The following table gives the elastic constant C44, density and elastic constant C12 of 10 crystals that contain magnesium, as calculated in VASP 6.6.1 with PBEsol.

```json
[
  {"crystal": "Mg2ZnCdTe4", "structure": "P3m1", "C44 (GPa)": 11, "density (g/cm³)": 4.747, "C12 (GPa)": 32.1},
  {"crystal": "MgZnS2", "structure": "P-4m2", "C44 (GPa)": 33, "density (g/cm³)": 3.064, "C12 (GPa)": 33.8},
  {"crystal": "SrMgGe", "structure": "half-Heusler", "C44 (GPa)": 13, "density (g/cm³)": 3.618, "C12 (GPa)": 14.7},
  {"crystal": "MgNi2Ge", "structure": "Heusler", "C44 (GPa)": 74, "density (g/cm³)": 7.167, "C12 (GPa)": 129.5},
  {"crystal": "MgCd3SeS3", "structure": "R3m", "C44 (GPa)": 15, "density (g/cm³)": 4.450, "C12 (GPa)": 46.6},
  {"crystal": "Mg3AsH3", "structure": "Pm-3m", "C44 (GPa)": 30, "density (g/cm³)": 2.130, "C12 (GPa)": 19.4},
  {"crystal": "MgCdO2", "structure": "I-42d", "C44 (GPa)": 51, "density (g/cm³)": 5.048, "C12 (GPa)": 105.1},
  {"crystal": "LiMgAs", "structure": "half-Heusler", "C44 (GPa)": 38, "density (g/cm³)": 3.027, "C12 (GPa)": 25.2},
  {"crystal": "MgCu2", "structure": "cubic Laves", "C44 (GPa)": 60, "density (g/cm³)": 6.011, "C12 (GPa)": 80.6},
  {"crystal": "SrMg2As2", "structure": "P-3m1", "C44 (GPa)": 42, "density (g/cm³)": 3.860, "C12 (GPa)": 30.9}
]
```

Of the crystals in the table, MgNi2Ge has the highest density, at 7.167 g/cm³, and Mg3AsH3 has the lowest, at 2.130 g/cm³. In most cases, a higher elastic constant C12 goes together with a higher density. Compare MgZnS2 and SrMg2As2: the elastic constant C12 is higher for MgZnS2 (33.8 GPa as opposed to 30.9 GPa), yet the density of MgZnS2 is lower, at 3.064 g/cm³ against 3.860 g/cm³.